I used CP2K with LDA to calculate the Young's modulus and effective electron mass of the 9 crystals of space group R3m that contain sulfur in this table.

```
crystal      Young's modulus (GPa)  electron mass (mₑ)
In2SeS                        42.7                 0.1
MgHgS2                        46.4                 0.1
Zn3Cd2Se2S3                   67.5                 0.1
GaInSeS                       50.2                 0.1
Bi2TeSeS                      66.4                 0.1
GaInS2                        52.3                 0.1
CdPbSeS                       59.3                 0.2
Mo2TeSeS2                     99.1                 0.5
MoSeS                        102.7                 0.6
```

The Young's modulus ranges from 42.7 GPa for In2SeS to 102.7 GPa for MoSeS. On the whole, the effective electron mass is larger where the Young's modulus is higher.

Zn3Cd2Se2S3 and CdPbSeS go against this. Zn3Cd2Se2S3 has the higher Young's modulus of the two, 67.5 GPa compared with 59.3 GPa, but its effective electron mass, 0.1 mₑ, is smaller than the 0.2 mₑ of CdPbSeS. The 3 crystals that contain indium have a mean Young's modulus of 48.4 GPa, the others one of 73.6 GPa.